## Calculated work function and density of states near the Fermi level for films with (001) faces

Below you'll find work function and density of states near the Fermi level for 15 films with (001) faces. These are calculated values. I used SIESTA with LDA. Before these runs, the structures were relaxed with a different method, PBEsol.

| crystal | crystal structure | film | work function (eV) | DOS within 0.2 eV of the Fermi level (states/eV per atom) |
|---|---|---|---|---|
| CoRh(001) | C2/m | 15.8 Å | 4.952 | 1.552 |
| MnFe2(001) | Fmmm | 17.9 Å | 4.922 | 1.271 |
| ZrSi(001) | Pnma | 5.3 Å | 3.886 | 1.018 |
| Zr2N(001) | rutile | 4.9 Å | 2.967 | 0.963 |
| WMo2(001) | Cmcm | 4.4 Å | 4.429 | 0.945 |
| ScIn2S3(001) | – | 8 Å, In at the surface | 4.478 | 0.898 |
| NbH(001) | I4/mmm | 11.8 Å | 3.444 | 0.860 |
| FeCo(001) | Imma | 11.9 Å | 4.874 | 0.833 |
| IrSi(001) | Pnma | 12.6 Å | 4.928 | 0.449 |
| HfTa2Ga2Si2Ge2(001) | – | 13 Å, Ga at the surface | 4.149 | 0.439 |
| Hf2NbN3(001) | Cmcm | 6.7 Å | 2.566 | 0.411 |
| MgPb(001) | Pmma | 21.4 Å | 3.792 | 0.410 |
| Zn2Cu5(001) | C2/m | 11.6 Å | 4.775 | 0.326 |
| NiB(001) | Cmcm | 5.9 Å | 5.291 | 0.323 |
| CoNi2Si6(001) | Immm | 22.6 Å | 4.932 | 0.168 |

I looked for a relation between work function and density of states near the Fermi level. In this table there isn't a clear one. CoNi2Si6(001) has the lowest density of states near the Fermi level here, 0.168 states/eV per atom. At the other end is CoRh(001), with 1.552 states/eV per atom. Compare CoRh(001) and FeCo(001). Their work functions are close, 4.952 eV and 4.874 eV. Their densities of states near the Fermi level, 1.552 states/eV per atom and 0.833 states/eV per atom, are clearly apart.